# Calculated maximum atomic spin moments of crystals of space group C2/m

Below are maximum atomic spin moments for 12 crystals of space group C2/m, as obtained from calculations with r2SCAN in VASP. The crystal structures were relaxed with PBE+U beforehand. The mean atomic mass is not a calculated result. It follows from the chemical formula.

| crystal | mean atomic mass (u) | max. spin moment of an atom (μB) |
|---|---|---|
| BaSr2V2O6 | 46.4 | 1.7 |
| Cr2MoBiO8 | 44.7 | 2.9 |
| Ba2MnZn2F10 | 43.4 | 4.6 |
| Mn3Cd2O8 | 39.8 | 3.0 |
| V4HgO10 | 37.6 | 0.8 |
| Zn3CrNi3O8 | 36.8 | 2.3 |
| Sr2MnZn2F10 | 36.7 | 4.6 |
| Zn2Cr3CoO8 | 33.8 | 2.9 |
| V3CdNiO10 | 32.3 | 1.1 |
| TiMn5O8 | 32.2 | 4.4 |
| Ti2NiAgF11 | 31.4 | 1.8 |
| Na2MnO2F | 25.3 | 3.7 |

The mean maximum atomic spin moment is 1.2 μB among the 3 crystals that contain vanadium and 3.4 μB among the rest. Within this set, mean atomic mass does not follow maximum atomic spin moment in any clear way.